Calculated density, formation energy and volume per atom for crystals that contain tungsten

This table covers 14 crystals that contain tungsten. For each, the density, formation energy and volume per atom were computed with PBE. GPAW was used.

| crystal | structure | density (g/cm³) | formation energy (eV/atom) | volume per atom (Å³) |
|---|---|---|---|---|
| K2WCl2F4 | P4/mmm | 3.429 | -1.7693 | 22.00 |
| K2WBr6 | Fm-3m | 4.201 | -1.0969 | 32.56 |
| WGeO5 | Amm2 | 6.253 | -1.6857 | 12.76 |
| WO3 | R-3c | 6.891 | -2.1260 | 13.97 |
| GaW4Se8 | F-43m | 8.798 | -0.4292 | 20.86 |
| Al5AuW2 | P4/mmm | 9.235 | -0.0565 | 15.72 |
| Ta2Co9W | P-3m1 | 12.506 | -0.1804 | 11.91 |
| Ta2PtWGe4 | Pm | 12.985 | 0.0589 | 16.49 |
| TaWMo2 | P2/m | 14.098 | -0.0849 | 16.39 |
| PdW | P4/mmm | 15.652 | 0.1073 | 15.40 |
| CrW3 | Fm-3m | 16.604 | 0.0603 | 15.09 |
| TiW5 | Cmmm | 16.674 | -0.0627 | 16.05 |
| TiW7 | P2/m | 17.246 | -0.0510 | 16.06 |
| PtW3 | P2/m | 19.305 | 0.1062 | 16.06 |

For these crystals, the volume per atom cannot be told from the density. No clear relation is found. To obtain the density, the mean atomic mass is divided by the volume per atom. In units of u and Å³, this quotient is multiplied by 1.6605, and the density is then given in g/cm³. The volume per atom ranges from 11.91 Å³ for Ta2Co9W to 32.56 Å³ for K2WBr6.